# Calculated work function and density of states near the Fermi level for films with (100) faces that contain oxygen

We calculated work function and density of states near the Fermi level for 17 films with (100) faces that contain oxygen with LDA, using SIESTA 5.4.2, and put the results in the table below. The structures themselves were relaxed beforehand with PBEsol.

```
crystal,crystal structure,film,work function (eV),DOS within 0.2 eV of the Fermi level (states/eV per atom)
WSiO4(100),Cmmm,6.4 Å,5.2,0.10
Li4VMnO4F2(100),–,"9 Å, Mn at the surface",4.4,0.31
HfVO4(100),Cmmm,9.8 Å,6.4,0.33
Li4VFeO4F2(100),–,"9 Å, Fe at the surface",4.5,0.35
Li4VNiO4F2(100),–,"9 Å, Ni at the surface",4.1,0.37
HfWO4(100),Cmmm,13.5 Å,5.0,0.37
TiNbO4(100),Cmmm,6.6 Å,5.0,0.46
Ca5Ge2C3O5(100),–,"9 Å, Ge at the surface",3.9,0.48
NbVO4(100),P-42_1m,4.7 Å,5.2,0.50
VO2(100),P4_2/mnm,6.8 Å,5.8,0.50
VMnO4(100),Cmmm,12.6 Å,6.6,0.52
CaCO(100),–,"9 Å, C at the surface",2.4,0.54
Ba2CoAg2Se2O2(100),I4/mmm,4.0 Å,2.7,0.54
Ca5Si2C3O5(100),–,"9 Å, Si at the surface",4.0,0.55
SrCu2O3(100),Cmmm,3.9 Å,4.8,0.56
LiNiO2(100),C2/m,7.1 Å,6.7,0.57
IrO2(100),rutile,11.2 Å,6.4,0.78
```

There's no obvious trend connecting density of states near the Fermi level with work function in these data. Of all the crystals listed, IrO2(100) comes out with the highest density of states near the Fermi level, 0.78 states/eV per atom, while WSiO4(100) has the lowest, 0.10 states/eV per atom. If you split off the 3 crystals that contain fluorine, their average density of states near the Fermi level is 0.34 states/eV per atom, compared with 0.49 states/eV per atom for the others.